## Calculated gap between filled and empty levels and maximum atomic spin moment of point defects in crystals that contain cadmium

What follows are 10 point defects in crystals that contain cadmium with their gap between filled and empty levels and maximum atomic spin moment. Every value comes from our own HSE06@PBE calculations in GPAW 26.7.0. The atomic positions and cell shapes used here were obtained earlier with PBEsol.

```
crystal    crystal structure                                            defect  gap between filled and empty levels (eV)  max. spin moment of an atom (μB)
CsCdBr3             P6_3/mmc                        In-doped, cell of 30 atoms                                       0.8                             0.233
Zn3CdSeS3                R3m                        Sb-doped, cell of 32 atoms                                       0.8                             0.227
CdI2                       –                                   14.3% Al, sheet                                       0.9                             0.259
Ga2CdS4                  I-4                        Sb-doped, cell of 35 atoms                                       0.9                             0.227
CdSbS2Br                C2/m                                            25% Si                                       1.0                             0.239
CdSeO3                  Pnma                                          12.5% Sb                                       1.2                             0.208
MgCdSn2O6                 R3                                           16.7% N                                       1.6                             0.272
Cd3TeO6               P2_1/c                                           4.17% N                                       1.7                             0.266
CdSO4                 Pmn2_1                S-on-Cd antisite, cell of 24 atoms                                       2.0                             0.875
MgCdF4                  Cmmm  6.25% O, +1.5% biaxial strain in the (010) plane                                       3.6                             0.523
```

Where the maximum atomic spin moment is larger, the gap between filled and empty levels is usually larger too. An exception to watch for is In-doped CsCdBr3. Its maximum atomic spin moment of 0.233 μB is above the 0.208 μB of CdSeO3 with 12.5% Sb, and still its gap between filled and empty levels (0.8 eV) is smaller than that of CdSeO3 with 12.5% Sb (1.2 eV).